What this table holds is the gap between filled and empty levels, substitution energy, change in volume per atom and distance to the site's neighbours of 9 point defects in crystals that contain oxygen. None of it is measured: every value comes from r2SCAN+rVV10 calculations run in the unnamed code.

| crystal | crystal structure | defect | gap between filled and empty levels (eV) | substitution energy (eV) | change in volume (%) | mean distance to neighbours (Å) |
|---|---|---|---|---|---|---|
| TiZnO3 | R3c | Cd-doped, cell of 40 atoms | 3.2 | 0.9 | 1.47 | 2.283 |
| BaTiO3 | R3m | H-doped, cell of 35 atoms | 0.0 | 4.4 | -1.03 | 2.170 |
| SrSnB2O6 | R-3 | In-doped, cell of 40 atoms | 0.0 | 2.5 | 1.15 | 2.138 |
| PbTiO3 | P4mm | Lu-doped, cell of 40 atoms | 0.0 | 1.6 | 3.32 | 2.129 |
| Mg2Al3GaO8 | R-3m | Ge-doped, cell of 28 atoms | 0.0 | 6.5 | 2.90 | 2.047 |
| GeO2 | P4_2/mnm | Au-doped, cell of 24 atoms | 0.0 | 7.2 | 4.69 | 2.018 |
| Ca2SnO4 | Pbam | V-doped, cell of 28 atoms | 1.5 | -2.0 | -2.20 | 1.996 |
| SrTiO3 | I4/mcm | Pt-doped, cell of 40 atoms | 2.1 | 8.6 | 0.29 | 1.986 |
| NbGa2SbO8 | Cm | Si-doped, cell of 48 atoms | 0.0 | -0.6 | -0.57 | 1.818 |

If you run down the column, Cd-doped TiZnO3 has the largest distance to the site's neighbours at 2.283 Å, and Si-doped NbGa2SbO8 has the smallest at 1.818 Å. Knowing the distance to the site's neighbours of a crystal here doesn't tell you much about its change in volume per atom, since the two aren't related in any obvious way. Averaged over the 4 crystals that contain titanium, the distance to the site's neighbours is 2.142 Å. For the remaining ones it is 2.003 Å.

All the defects are neutral, with energies taken for atoms exchanged with the pure elements.